### Crystals with the wurtzite structure: formation energy and lattice parameter a

The table lists the formation energy and lattice parameter a of 16 crystals with the wurtzite structure. All values were calculated with PET-MAD-S 1.6 in UPET 0.3.1.

```
crystal  formation energy (eV/atom)  a (Å)
WAs                           0.494   3.02
TaAs                          0.091   3.09
NbN                          −0.923   3.15
BAs                          −0.083   3.37
SnC                           0.730   3.57
InS                          −0.407   3.81
GaP                          −0.513   3.84
InP                          −0.369   4.16
CdS                          −0.832   4.17
HgS                          −0.228   4.20
CdSe                         −0.764   4.34
HgSe                         −0.258   4.37
GeS                          −0.048   4.57
HgTe                         −0.211   4.64
BiAs                          0.194   5.05
BiSb                          0.164   5.37
```

The formation energy ranges from −0.923 eV/atom for NbN to 0.730 eV/atom for SnC. These data show no clear trend of formation energy with lattice parameter a. Along HgS −0.228 eV/atom, HgSe −0.258 eV/atom, HgTe −0.211 eV/atom, only one element changes, each time to the next one down its group. The formation energy goes up at some steps and down at others.